The table holds calculated bulk modulus and band gap. It covers 8 crystals that contain oxygen. The calculations used r2SCAN+rVV10 in the unnamed plane-wave code. The mass column needs no calculation. The formula fixes it.

```
crystal                    bulk modulus (GPa)  mean atomic mass (u)  band gap (eV)
K2O (antifluorite)                         34                    31           2.22
Na2O (antifluorite)                        54                    21           2.61
MgO2H2 (P-3m1)                             54                    12           5.25
HgCr2O4 (spinel)                          187                    53           0.74
PbTiO3 (cubic perovskite)                 198                    61           1.90
MgAl2O4 (spinel)                          203                    20           6.19
BeO (wurtzite)                            228                    13           8.54
GeO2 (rutile)                             252                    35           2.57
```

As a rule, the mean atomic mass is lower where the band gap is larger. The rule is not strict. An exception: PbTiO3 has a larger band gap than HgCr2O4 (1.90 eV against 0.74 eV). Its mean atomic mass is higher all the same (61 u against 53 u). The band gap is largest for BeO, 8.54 eV, and smallest for HgCr2O4, 0.74 eV.